Computed minimum direct gap and mean nearest-neighbour distance across films that contain boron

The table lists minimum direct gap and mean nearest-neighbour distance for 9 films that contain boron. All values were calculated with PBEsol in VASP 6.6.1.

```
crystal           crystal structure                    film  minimum direct gap (eV)  mean nearest-neighbour distance (Å)
BP(110)                 zinc blende                  14.4 Å                    1.295                                 1.94
In2B2SbP3(11-20)                  –  7 Å, Sb at the surface                    0.527                                 2.13
InBAsP(100)                  Pmn2_1                   5.5 Å                    0.548                                 2.11
Zn2AgBO4(100)                 I-42m                   9.5 Å                    0.695                                 1.70
AlBAs2(11-20)                   R3m                   9.2 Å                    0.803                                 2.15
BN(11-20)                  wurtzite                   6.4 Å                    3.958                                 1.49
Al2BAsP2(100)                  Imm2                   3.7 Å                    1.831                                 2.06
AlGaB2N4(010)                    Cm                   5.7 Å                    2.477                                 1.58
B2PN(11-20)                     R3m                   5.8 Å                    1.104                                 1.57
```

Minimum direct gap and mean nearest-neighbour distance tend to move in opposite directions. Where the minimum direct gap is larger, the mean nearest-neighbour distance is mostly smaller. Take AlBAs2(11-20) and InBAsP(100). AlBAs2(11-20) has the larger minimum direct gap, 0.803 eV against 0.548 eV. But its mean nearest-neighbour distance is larger, 2.15 Å against 2.11 Å. At the top of the range is BN(11-20), with the largest minimum direct gap: 3.958 eV. At the bottom is In2B2SbP3(11-20), with 0.527 eV. A mean minimum direct gap of 2.513 eV holds for the 3 crystals that contain nitrogen. The remaining crystals average 0.950 eV.